### Table of films with (001) faces with surface energy and density of states near the Fermi level

Here are 12 films with (001) faces with their surface energy and density of states near the Fermi level. These values come from PBEsol calculations run in VASP.

```
crystal,crystal structure,film,surface energy (J/m²),DOS within 0.2 eV of the Fermi level (states/eV per atom)
VW2(001),Fmmm,19.5 Å,3.29,0.638
V(001),bcc,10.4 Å,2.70,1.424
Nb(001),bcc,9.8 Å,2.60,1.027
NiSi(001),Pmmn,4.7 Å,1.93,0.369
ScN(001),rock salt,15.7 Å,1.34,0.018
Au(001),fcc,6.2 Å,1.20,0.312
Ru(001),fcc,16.9 Å,3.40,1.276
VPt2(001),Immm,12.6 Å,2.65,1.121
MgZn2(001),C2/c,7.2 Å,0.58,0.315
Cr3S4(001),C2/m,10.4 Å,1.55,0.496
TaSi2(001),I4/mmm,8.2 Å,2.17,0.386
Fe4B3(001),C2/c,7.4 Å,3.81,0.702
```

If you sort by density of states near the Fermi level, V(001) comes out on top with 1.424 states/eV per atom and ScN(001) at the bottom with 0.018 states/eV per atom. Surface energy and density of states near the Fermi level broadly move in the same direction in this set: a higher surface energy tends to come with a higher density of states near the Fermi level. For Fe4B3(001) and V(001), the surface energy is 3.81 J/m² and 2.70 J/m², and the density of states near the Fermi level is 0.702 states/eV per atom and 1.424 states/eV per atom. Here the crystal with the higher surface energy has the lower density of states near the Fermi level, against the tendency. Splitting the table helps here: 3 crystals contain vanadium, with a mean density of states near the Fermi level of 1.061 states/eV per atom, while the others average 0.545 states/eV per atom.